### Results for crystals of three elements: shear modulus and transverse speed of sound

This table contains calculated values of shear modulus and transverse speed of sound for 12 crystals of three elements. The calculations used PBEsol and were carried out in Quantum ESPRESSO.

| crystal | structure | shear modulus (GPa) | transverse speed of sound (km/s) |
|---|---|---|---|
| LiBiF6 | R-3 | 15.28 | 1.745 |
| Al4Bi3As | P-4m2 | 24.70 | 2.081 |
| KCdF3 | cubic perovskite | 21.94 | 2.317 |
| GaIn2As3 | I-4m2 | 29.91 | 2.330 |
| CdNi3C | Pm-3m | 71.54 | 2.814 |
| Be4Te3S | P-43m | 45.71 | 3.117 |
| Sc2SbP | P4/mmm | 48.10 | 3.194 |
| CaMgGe | half-Heusler | 30.74 | 3.194 |
| Si2GeSn | Pmm2 | 44.35 | 3.208 |
| NbNi2Rh | P4/mmm | 121.38 | 3.446 |
| TaNbP2 | Pc | 122.92 | 3.697 |
| TiSiO4 | Pmmm | 137.65 | 5.709 |

Transverse speed of sound ranges from 1.745 km/s for LiBiF6 to 5.709 km/s for TiSiO4. On the whole, transverse speed of sound follows shear modulus. Entries with a higher shear modulus mostly show a higher transverse speed of sound. The tendency does not hold for CdNi3C compared with Si2GeSn. Although the shear modulus of CdNi3C is higher (71.54 GPa against 44.35 GPa), its transverse speed of sound, 2.814 km/s, is lower than the 3.208 km/s of Si2GeSn.